Below are density of states near the Fermi level, degree of spin polarisation near the Fermi level and maximum atomic spin moment for 10 crystals that contain vanadium. These are calculated values, obtained with LAK in VASP. The crystal structures were relaxed beforehand with PBE. Unlike the other columns, the mean atomic mass follows directly from the formula.

| crystal | mean atomic mass (u) | DOS within 0.2 eV of the Fermi level (states/eV per atom) | degree of spin polarisation (%) | max. spin moment of an atom (μB) |
|---|---|---|---|---|
| TiVCl2F6 (Fm-3m) | 28.4 | 1.6 | 25.3 | 2.176 |
| VMoCl2F6 (Fm-3m) | 33.2 | 1.5 | 15.6 | 2.304 |
| TiVO4 (I-4m2) | 27.1 | 0.6 | 100.0 | 1.064 |
| VCo3N (Pm-3m) | 48.3 | 0.5 | 41.4 | 1.710 |
| BaV2PbSe6 (P-6m2) | 92.0 | 0.4 | 93.1 | 1.584 |
| VAg3 (Cu3Au type) | 93.6 | 0.4 | 2.7 | 2.806 |
| NbVO4 (Cmmm) | 34.6 | 0.4 | 93.5 | 1.735 |
| LaVSO2 (P4/mmm) | 50.8 | 0.3 | 86.4 | 1.696 |
| Zr2HfVN4 (P4mm) | 58.5 | 0.3 | 17.9 | 2.161 |
| VWO4 (Cmmm) | 49.8 | 0.3 | 73.3 | 1.797 |

The maximum atomic spin moment and the degree of spin polarisation near the Fermi level tend to move in opposite directions in this table. The tendency does not hold for NbVO4 and LaVSO2. Here NbVO4 has the larger maximum atomic spin moment, 1.735 μB against 1.696 μB, but a higher degree of spin polarisation near the Fermi level, 93.5 % against 86.4 %. The calculations say nothing about whether each crystal can be made. Some of them exist only on paper.